Here we look at 13 crystals that contain sodium. For each of them the table gives the shear modulus, elastic constant C12 and density, calculated with MACE-MPA-0 in MACE 0.3.16.

```
crystal	structure	shear modulus (GPa)	C12 (GPa)	density (g/cm³)
Na3TlTe3	Pm-3m	8.2	11.7	4.259
CsNa2As	Heusler	5.1	12.4	3.677
NaLi3TiSe4	P-43m	7.3	13.5	2.834
K2NaCrF6	Fm-3m	25.7	19.6	2.902
NaLiS2	P3m1	10.7	24.2	1.966
Cs2NaMoF6	Fm-3m	20.2	27.3	4.422
NaLaSO	P4/nmm	30.2	31.6	4.361
NaInO	P4/mmm	37.9	39.7	5.087
Ba2NaBrO6	Fm-3m	39.6	46.0	5.506
NaLi6BiO6	R-3m	29.9	70.0	3.961
Na2SrSnO4	P-6m2	16.9	74.1	3.954
NaLaZr2O6	P4/mmm	69.3	82.2	5.090
NaTi2BiO6	P4/mmm	84.4	95.4	5.915
```

Crystals with a higher shear modulus tend to have a higher elastic constant C12 as well. An exception is NaLaSO. Its shear modulus (30.2 GPa) is higher than that of Na2SrSnO4 (16.9 GPa), while its elastic constant C12 (31.6 GPa) is lower than that of Na2SrSnO4 (74.1 GPa). If we take the 7 crystals that contain oxygen, their mean elastic constant C12 is 62.7 GPa. For the remaining crystals it is 18.1 GPa. The elastic constant C12 of NaTi2BiO6, 95.4 GPa, is the highest in the table, while that of Na3TlTe3, 11.7 GPa, is the lowest. A similar shear modulus does not mean a similar elastic constant C12. NaLaSO (30.2 GPa) and NaLi6BiO6 (29.9 GPa) show this, with elastic constants C12 of 31.6 GPa and 70.0 GPa.